A comparison of mean nearest-neighbour distance and surface energy for films with (100) faces that contain nickel

This table gives calculated values of the mean nearest-neighbour distance and surface energy for 10 films with (100) faces that contain nickel, with every calculation done in LAMMPS at the MEAM level.

| crystal | crystal structure | film | mean nearest-neighbour distance (Å) | surface energy (J/m²) |
|---|---|---|---|---|
| Ni3Pd(100) | Pmmn | 8.3 Å | 2.5313 | 1.487 |
| Al3CoNi2(100) | Cmmm | 8.1 Å | 2.4712 | 1.490 |
| TiAl2Ni(100) | I4/mmm | 6.5 Å | 2.6276 | 1.297 |
| Fe2CoNi3(100) | C2 | 6.1 Å | 2.4763 | 1.893 |
| NiCu2(100) | Immm | 3.7 Å | 2.4295 | 1.540 |
| FeCoNi(100) | I4mm | 5.0 Å | 2.3979 | 2.122 |
| MnFeNi2(100) | I-4m2 | 5.3 Å | 2.4856 | 2.039 |
| Fe2CoNi(100) | Imm2 | 3.7 Å | 2.4135 | 2.230 |
| Ni2Pt(100) | Immm | 4.0 Å | 2.4512 | 2.034 |
| CoNi2(100) | C2/m | 6.0 Å | 2.4592 | 1.701 |

At 2.230 J/m², the surface energy of Fe2CoNi(100) is the highest in the table, whereas TiAl2Ni(100) has the lowest surface energy, with 1.297 J/m². Crystals with a higher surface energy tend to have a smaller mean nearest-neighbour distance, although this is a general tendency and not a strict rule. An example that breaks the trend is MnFeNi2(100), whose surface energy of 2.039 J/m² is higher than the 1.540 J/m² of NiCu2(100), but whose mean nearest-neighbour distance of 2.4856 Å is larger than the 2.4295 Å of NiCu2(100). Taking only the 4 crystals that contain iron, the mean surface energy is 2.071 J/m², while for the remaining crystals it is 1.591 J/m².